The following table covers 11 crystals of two elements. Their longitudinal speed of sound and minimum direct gap are not measured values but results of optB88-vdW calculations that I carried out with SIESTA. The mean atomic mass follows directly from the formula and does not depend on the calculations.

```
crystal     structure  longitudinal speed of sound (km/s)  minimum direct gap (eV)  mean atomic mass (u)
AlF3             R-3c                                6.39                     7.85                  21.0
SrF2         fluorite                                5.30                     6.84                  41.9
SiO2         P4_2/mnm                               11.34                     4.91                  20.0
GaF3             R-3c                                5.24                     4.73                  31.7
ZnO         rock salt                                6.95                     2.20                  40.7
TiO2         P4_2/mnm                                9.25                     1.78                  26.6
ZnSe              R3m                                4.41                     1.32                  72.2
Mg2Ge    antifluorite                                6.01                     1.03                  40.4
GeO2         P4_2/mnm                                7.51                     0.56                  34.9
Cu2O            Pn-3m                                4.46                     0.51                  47.7
CdSe      zinc blende                                3.58                     0.50                  95.7
```

Among these crystals, the longitudinal speed of sound reaches its maximum of 11.34 km/s for SiO2 and its minimum of 3.58 km/s for CdSe. As a tendency, the mean atomic mass and the longitudinal speed of sound run in opposite directions: the crystals whose mean atomic mass is higher mostly have a longitudinal speed of sound that is lower. ZnO does not fit this tendency: its mean atomic mass is higher than that of GaF3 (40.7 u against 31.7 u), yet its longitudinal speed of sound is higher (6.95 km/s against 5.24 km/s).